# Minimum direct gap, ionisation energy and electron affinity of films with (11-20) faces that contain germanium

For 9 films with (11-20) faces that contain germanium, we calculated the minimum direct gap, ionisation energy and electron affinity with r2SCAN, running GPAW. Here is what came out.

| crystal | crystal structure | film | minimum direct gap (eV) | ionisation energy (eV) | electron affinity (eV) |
|---|---|---|---|---|---|
| SiGe2C(11-20) | P3m1 | 3.5 Å | 0.2 | 4.6 | 4.41 |
| ZnGeN2(11-20) | R3m | 9.6 Å | 0.5 | 5.4 | 4.91 |
| GeTe(11-20) | R3m | 10.4 Å | 1.0 | 4.9 | 4.16 |
| MgGeN2(11-20) | R3m | 9.6 Å | 1.1 | 5.1 | 3.97 |
| SiGe3(11-20) | R3m | 6.0 Å, H-capped | 1.7 | 4.8 | 3.04 |
| Ge(11-20) | P6_3/mmc | 8.0 Å, H-capped | 2.0 | 4.8 | 3.08 |
| SiGe(11-20) | wurtzite | 9.8 Å, H-capped | 2.1 | 4.7 | 3.15 |
| Si2GeSn(11-20) | P3m1 | 8.2 Å, H-capped | 2.1 | 4.9 | 3.25 |
| CsGeCl3(11-20) | R3m | 11.6 Å | 3.1 | 5.9 | 2.83 |

As far as this table goes, the minimum direct gap and the ionisation energy look unrelated. For the 4 crystals that contain silicon, the ionisation energy comes to 4.8 eV on average, against 5.2 eV for the remaining ones.